Values of Young's modulus and volume per atom for 9 crystals of two elements. They were calculated in VASP with PBEsol.

\begin{tabular}{lrr}
\hline
crystal & Young's modulus (GPa) & volume per atom (Å³) \\
\hline
ZrCo2 (cubic Laves) & 251.9 & 13.10 \\
AlF3 (R-3c) & 123.8 & 11.04 \\
Ag3Pt (Pmmm) & 121.8 & 16.09 \\
CuH (wurtzite) & 95.2 & 7.72 \\
BaGe2 (CdI2 type) & 76.1 & 26.90 \\
MnHg (P4/mmm) & 61.7 & 17.20 \\
LiBr (NiAs type) & 43.7 & 19.74 \\
Na2Tl (P6/mmm) & 18.5 & 27.59 \\
CsCl (rock salt) & 17.5 & 41.07 \\
\hline
\end{tabular}

A higher Young's modulus mostly goes with a smaller volume per atom in this table. ZrCo2 goes against this: its Young's modulus is higher than that of CuH (251.9 GPa against 95.2 GPa), yet its volume per atom is larger (13.10 Å³ against 7.72 Å³).